## Table of density of states near the Fermi level and maximum atomic spin moment for crystals of space group P-6m2

The data set covers 8 crystals of space group P-6m2. For each of them the table gives the density of states near the Fermi level and maximum atomic spin moment, calculated with PBE in VASP.

```json
[
  {"crystal": "Co3Mo", "DOS within 0.2 eV of the Fermi level (states/eV per atom)": 1.09, "max. spin moment of an atom (μB)": 1.7},
  {"crystal": "FeCo9", "DOS within 0.2 eV of the Fermi level (states/eV per atom)": 0.95, "max. spin moment of an atom (μB)": 2.4},
  {"crystal": "LuCo4Ni", "DOS within 0.2 eV of the Fermi level (states/eV per atom)": 1.40, "max. spin moment of an atom (μB)": 1.5},
  {"crystal": "Mn2In2N3Cl3", "DOS within 0.2 eV of the Fermi level (states/eV per atom)": 0.15, "max. spin moment of an atom (μB)": 3.9},
  {"crystal": "Co2NiRu", "DOS within 0.2 eV of the Fermi level (states/eV per atom)": 1.39, "max. spin moment of an atom (μB)": 1.4},
  {"crystal": "AlCo2Ni", "DOS within 0.2 eV of the Fermi level (states/eV per atom)": 1.19, "max. spin moment of an atom (μB)": 1.4},
  {"crystal": "AlCo4Si", "DOS within 0.2 eV of the Fermi level (states/eV per atom)": 1.51, "max. spin moment of an atom (μB)": 0.7},
  {"crystal": "Fe2TeS", "DOS within 0.2 eV of the Fermi level (states/eV per atom)": 1.10, "max. spin moment of an atom (μB)": 2.2}
]
```

I see a tendency for crystals with a higher density of states near the Fermi level to have a smaller maximum atomic spin moment, with some exceptions. Against this tendency, the maximum atomic spin moment of LuCo4Ni (1.5 μB) is larger than that of AlCo2Ni (1.4 μB), although LuCo4Ni has a higher density of states near the Fermi level (1.40 states/eV per atom against 1.19 states/eV per atom). The maximum atomic spin moment ranges from 0.7 μB for AlCo4Si up to 3.9 μB for Mn2In2N3Cl3.